# A table of formation energy, volume per atom and density for crystals of space group P4mm

This table lists the formation energy, volume per atom and density of 16 crystals of space group P4mm. All values were calculated with PBE in ABINIT.

```
crystal      formation energy (eV/atom)  volume per atom (Å³)  density (g/cm³)
Sr2HfTiO6                        -3.218                13.335             6.20
Ba2HfTiO6                        -3.201                14.081             7.04
Sr2ZrTiO6                        -3.169                13.536             5.03
CaTi2PbO6                        -2.698                13.368             5.45
Li2TaNbO6                        -2.566                12.737             5.00
KNbO3                            -2.514                13.429             4.45
CsNbO3                           -2.455                18.550             4.90
HfTiPb2O6                        -2.401                13.935             8.78
ZrTiPb2O6                        -2.376                14.298             7.54
NaSn2BiO6                        -1.379                14.937             6.29
YSc2InN4                         -1.268                12.799             5.67
Ti2HgN2                          -0.848                17.052             6.32
Ti2ZnN2                          -0.828                15.201             4.13
Zr3Ti3In2C2                      -0.539                17.347             6.42
SrSc2Si2                         -0.325                31.754             2.44
CaSc2Si2                         -0.274                29.875             2.07
```

Start with the extremes. CaSc2Si2 has the highest formation energy in the table, at -0.274 eV/atom. Sr2HfTiO6 has the lowest, at -3.218 eV/atom. There is a trend here. As the formation energy goes up, the volume per atom tends to go up too. Expect some exceptions. Not every pair follows the trend. For YSc2InN4 the formation energy is -1.268 eV/atom and the volume per atom is 12.799 Å³. For Ba2HfTiO6 they are -3.201 eV/atom and 14.081 Å³. So YSc2InN4 has the higher formation energy, but its volume per atom is smaller. Split the table in two. The 10 crystals that contain oxygen have a mean formation energy of -2.598 eV/atom. The others have a mean of -0.680 eV/atom.